The following table holds minimum optical phonon frequency, formation energy and shear modulus of 12 crystals of space group Cm, as computed with PET-MAD-S 1.6 in UPET.

| crystal | min. optical phonon at Γ (cm⁻¹) | formation energy (eV/atom) | shear modulus (GPa) |
|---|---|---|---|
| Au4Pb2SbP3 | 18 | −0.0570 | 19.27 |
| Zn4HgSe2S3 | 21 | −0.7823 | 27.09 |
| Si2Ge3Pb5 | 34 | 0.2788 | 21.63 |
| Mg7Te5SeS | 40 | −1.1996 | 14.58 |
| Al5Ga3Sb4As4 | 46 | −0.1915 | 31.91 |
| Mg2ZnCdSe4 | 47 | −1.1366 | 19.44 |
| PtSnTe2S2 | 56 | −0.3539 | 19.99 |
| Al2AsP | 83 | −0.6713 | 43.68 |
| Si3Ge3PbC | 85 | 0.2590 | 51.66 |
| Zr2HfTiSi8 | 123 | −0.5933 | 92.69 |
| Zr3NbMo2N6 | 125 | −1.2203 | 150.90 |
| Ti3NbSi8 | 141 | −0.5293 | 100.66 |

The formation energy is highest for Si2Ge3Pb5 (0.2788 eV/atom) and lowest for Zr3NbMo2N6 (−1.2203 eV/atom). The minimum optical phonon frequency does not follow the formation energy in any clear way here. A close match in formation energy (−1.1996 eV/atom for Mg7Te5SeS, −1.2203 eV/atom for Zr3NbMo2N6) goes with a clear difference in minimum optical phonon frequency (40 cm⁻¹ against 125 cm⁻¹). Mean formation energy: 0.1603 eV/atom for the 3 crystals that contain lead, −0.7420 eV/atom for all others.